# Change in volume per atom and distance to the site's neighbours computed for point defects in crystals that contain germanium

This table holds change in volume per atom and distance to the site's neighbours for 7 point defects in crystals that contain germanium, each obtained from PBEsol calculations run in GPAW 26.7.0.

| crystal | crystal structure | defect | change in volume (%) | mean distance to neighbours (Å) |
|---|---|---|---|---|
| Ti5Ge3 | P6_3/mcm | 5% V | -0.7 | 2.5959 |
| Sc2Ge3Te3Se3 | C2/m | S-doped, cell of 33 atoms | -0.7 | 2.7757 |
| GeSn | P3m1 | In-doped, cell of 24 atoms | -0.7 | 2.7452 |
| Ge | diamond | Al-doped, cell of 32 atoms | 0.0 | 2.4618 |
| SiGe3 | P-6m2 | As-doped, cell of 32 atoms | 0.3 | 2.4788 |
| Si5Ge7 | Cm | 10% In | 2.1 | 2.5632 |
| Ge3N4 | Fd-3m | S-doped, cell of 28 atoms | 4.8 | 2.3190 |

As a rule, the entries with larger distances to the site's neighbours show smaller changes in volume per atom. Compare Si5Ge7 with 10% In with Al-doped Ge: distance to the site's neighbours 2.5632 Å and 2.4618 Å, change in volume per atom 2.1 % and 0.0 %. Here the larger distance to the site's neighbours comes with the larger change in volume per atom. Of all entries, S-doped Sc2Ge3Te3Se3 reaches the largest distance to the site's neighbours (2.7757 Å), while S-doped Ge3N4 has the smallest (2.3190 Å).